## Summary of formation energy, minimum optical phonon frequency and volume per atom in crystals of two elements

Here we give calculated formation energy, minimum optical phonon frequency and volume per atom for 16 crystals of two elements. All values come from optB88-vdW runs in CP2K.

```
crystal    structure  formation energy (eV/atom)  min. optical phonon at Γ (cm⁻¹)  volume per atom (Å³)
ReTe2       P6_3/mmc                      0.2379                               15                 27.81
TaAs         WC type                     -0.4783                              232                 17.80
Hf2Rh         I4/mcm                     -0.5998                               82                 19.54
HfSi            Cmmm                     -0.4475                               98                 17.95
NbZn2    cubic Laves                     -0.1268                              102                 15.22
NbSi            Cmmm                     -0.2125                              -90                 16.17
TaN          WC type                     -1.4677                              511                 10.85
PdTe       NiAs type                     -0.2516                               70                 22.89
GeS             Pnma                     -0.4880                               42                 22.09
Si11Ge          Pmm2                      0.0112                               95                 20.65
WSi2          I4/mmm                     -0.1651                              240                 13.79
NbAu2         I4/mmm                     -0.0742                              125                 17.88
Al3Pd2         P-3m1                     -0.7888                              129                 16.30
WS3           P6/mmm                     -0.2417                             -104                 27.90
SiGe            P3m1                      0.0390                               56                 22.10
TaS2             R3m                     -1.3081                              222                 19.74
```

Broadly, a higher minimum optical phonon frequency goes with a smaller volume per atom in this set. Compare Si11Ge and NbSi: Si11Ge has the higher minimum optical phonon frequency, 95 cm⁻¹ against -90 cm⁻¹, yet its volume per atom of 20.65 Å³ is larger than the 16.17 Å³ found for NbSi.

Imaginary phonon frequencies appear in the table as negative numbers. Their presence means this form of the structure is not stable.